## Mean nearest-neighbour distance and minimum direct gap of crystals that contain copper

Below are 8 crystals that contain copper. The columns give their mean nearest-neighbour distance and minimum direct gap. These values come from TM calculations in VASP. The mean atomic mass is not a calculated result. It follows from the formula.

| crystal | structure | mean nearest-neighbour distance (Å) | minimum direct gap (eV) | mean atomic mass (u) |
|---|---|---|---|---|
| Ga3CuAs2Se2 | P-4m2 | 2.416 | 0.2 | 72.6 |
| MgCuP | P4/nmm | 2.477 | 0.7 | 39.6 |
| TaCu3Se4 | P-43m | 2.395 | 0.9 | 85.9 |
| Zn2InCuS4 | I-42m | 2.324 | 1.0 | 54.7 |
| Zn2GaCuS4 | I-42m | 2.298 | 1.5 | 49.0 |
| SrCu2O2 | I4_1/amd | 1.974 | 1.7 | 49.3 |
| CuScO2 | P6_3/mmc | 1.909 | 2.3 | 35.1 |
| YCuO2 | P6_3/mmc | 1.939 | 2.7 | 46.1 |

The mean nearest-neighbour distance mostly falls as the minimum direct gap grows. A few crystals may break this pattern. MgCuP and Ga3CuAs2Se2 go against this tendency. MgCuP has the larger minimum direct gap, 0.7 eV against 0.2 eV. Yet its mean nearest-neighbour distance is larger, 2.477 Å against 2.416 Å.